The table below lists net spin moment per atom and work function for 8 films with (101) faces. All values were calculated with r2SCAN in VASP 6.6.1. The crystal structures had been relaxed beforehand with PBEsol, a different method from the one used here.

```
crystal	crystal structure	film	net moment per atom (μB)	work function (eV)
MnAl(101)	P4/mmm	12.8 Å	1.39	4.694
CrSb2(101)	I4/mcm	4.2 Å	1.30	4.023
LaMn2Si2(101)	I4/mmm	7.4 Å	1.08	4.359
FeBi2(101)	I4/mcm	4.4 Å	0.98	3.874
MnSn2(101)	I4/mcm	10.3 Å	0.97	4.327
CsFe2As2(101)	I4/mmm	3.6 Å	0.88	4.230
SrCo2P2(101)	I4/mmm	3.5 Å	0.40	4.444
SrCo2As2(101)	I4/mmm	7.4 Å	0.06	4.023
```

Sorting by net spin moment per atom doesn't bring the work function into any clear order. For work function, MnAl(101) is at the top with 4.694 eV. FeBi2(101) is at the bottom with 3.874 eV.